The table lists shear modulus and volume per atom for 14 crystals that contain zinc, calculated with Stillinger-Weber in LAMMPS. The atomic mass column is taken from the formula and was not calculated.

```
crystal,shear modulus (GPa),mean atomic mass (u),volume per atom (Å³)
Zn2Cd3Se3S2 (Cm),35.0,76.90,24.5
Zn2CdSe2S (P1),33.4,72.20,23.4
ZnCd3Se3S (Pm),33.3,83.95,25.6
Zn2SeS (Cm),33.2,60.45,21.4
Zn5Cd2SeS6 (R3m),33.2,58.79,21.5
Zn3Cd8HgSe10S2 (P1),31.4,89.58,25.9
Zn3CdTeSe3 (R3m),30.6,84.13,25.4
Zn2Cd2HgSe4S (Cm),29.7,90.41,25.1
Zn2CdHgS4 (P1),28.8,71.50,22.3
ZnCd3HgSe5 (Cc),28.3,99.81,26.7
ZnCd2Te3 (C2),20.3,112.17,32.0
ZnHg3Te2S2 (Cm),19.7,123.31,27.6
ZnCd3HgTe5 (P1),18.8,124.12,32.7
ZnCd4Hg3Te8 (C2),18.0,133.60,33.1
```

The shear modulus spans 18.0 GPa (ZnCd4Hg3Te8) to 35.0 GPa (Zn2Cd3Se3S2). As a rule, though not without exceptions, a crystal with a higher shear modulus has a lower mean atomic mass. Not every pair follows this. For Zn2Cd3Se3S2 the shear modulus is 35.0 GPa, for Zn5Cd2SeS6 it is 33.2 GPa, yet the mean atomic mass of Zn2Cd3Se3S2, at 76.90 u, is higher than the 58.79 u of Zn5Cd2SeS6. Averaged over the 9 crystals that contain selenium, the shear modulus is 32.0 GPa, against 21.1 GPa for the remaining ones.